# Results for point defects in crystals that contain cobalt: distance to the site's neighbours and change in volume per atom

Below are the calculated distance to the site's neighbours and change in volume per atom of 9 point defects in crystals that contain cobalt. The calculations used SevenNet-0 as implemented in SevenNet.

| crystal | crystal structure | defect | mean distance to neighbours (Å) | change in volume (%) |
|---|---|---|---|---|
| CoNiPt | P3m1 | Cu-doped, cell of 27 atoms | 2.624 | -1.20 |
| CoNi3Si4 | Pm | 16.7% Al, +2% biaxial strain in the (100) plane | 2.600 | 2.41 |
| CoSi | P2_13 | 6.25% Al | 2.569 | 0.60 |
| CoNiRu2 | Pmmm | 12.5% Fe | 2.562 | -1.39 |
| CoSi2 | fluorite | Fe-doped, cell of 48 atoms | 2.495 | -0.54 |
| YCo5 | P6/mmm | 10% Cu | 2.461 | 0.44 |
| Mn3Co3Si2 | R-3m | 16.7% Cu | 2.437 | 0.31 |
| CoWSi4 | P4/mmm | Mn-doped, cell of 24 atoms | 2.363 | -0.62 |
| CoPtO2 | R-3m | Cl-doped, cell of 28 atoms | 2.232 | 2.10 |

Within this set, there is no evident tendency linking distance to the site's neighbours with change in volume per atom. Of all the entries, CoNi3Si4 with 16.7% Al reaches the largest change in volume per atom and CoNiRu2 with 12.5% Fe the smallest, with 2.41 % and -1.39 % respectively. Although the distance to the site's neighbours of CoSi with 6.25% Al (2.569 Å) is close to that of CoNiRu2 with 12.5% Fe (2.562 Å), the two differ noticeably in change in volume per atom, with 0.60 % against -1.39 %.